Calculated density, formation energy and volume per atom of crystals of four elements

Below are 10 crystals of four elements with their density, formation energy and volume per atom. The values come from SevenNet-l3i5 calculations in SevenNet. Unlike the other columns, the mean atomic mass comes directly from the formula.

| crystal | structure | density (g/cm³) | formation energy (eV/atom) | mean atomic mass (u) | volume per atom (Å³) |
|---|---|---|---|---|---|
| SrCdS2O8 | Amm2 | 3.9 | −1.7752 | 33 | 13.970 |
| HfSi2SnO8 | P-4 | 3.2 | −2.5440 | 40 | 20.538 |
| ZrSiGeS6 | P2 | 2.1 | −0.5529 | 43 | 33.946 |
| Ti3Mo3Si2C4 | P3m1 | 6.1 | −0.5388 | 45 | 12.075 |
| SrZr2SnO6 | P4/mmm | 5.4 | −2.7218 | 48 | 14.788 |
| NbBiSb2O10 | Pm | 5.7 | −1.3459 | 50 | 14.740 |
| CaNb2PbO6 | P4/mmm | 6.5 | −2.2898 | 53 | 13.616 |
| Sr4ZrHfO8 | P2/m | 5.8 | −3.1179 | 53 | 15.290 |
| K2WBr2Cl4 | I4/mmm | 3.4 | −1.3133 | 63 | 30.174 |
| HfNbW2N4 | P3m1 | 13.3 | −0.6927 | 87 | 10.868 |

The largest volume per atom belongs to ZrSiGeS6 (33.946 Å³) and the smallest to HfNbW2N4 (10.868 Å³). Crystals with a higher density mostly have a smaller volume per atom. Sr4ZrHfO8 and SrCdS2O8 go against this: Sr4ZrHfO8 has the higher density (5.8 g/cm³ against 3.9 g/cm³), yet its volume per atom is larger (15.290 Å³ against 13.970 Å³). Density is mass per volume, and here the mass decides it: an average of 53 u per atom in Sr4ZrHfO8 against 33 u in SrCdS2O8. Hence Sr4ZrHfO8 is denser despite its larger volume per atom. Splitting the table, the 3 crystals that contain niobium average 13.075 Å³ in volume per atom, while the others average 20.112 Å³. Whether each of these crystals can be made is not something such calculations reveal, and some are known only on paper.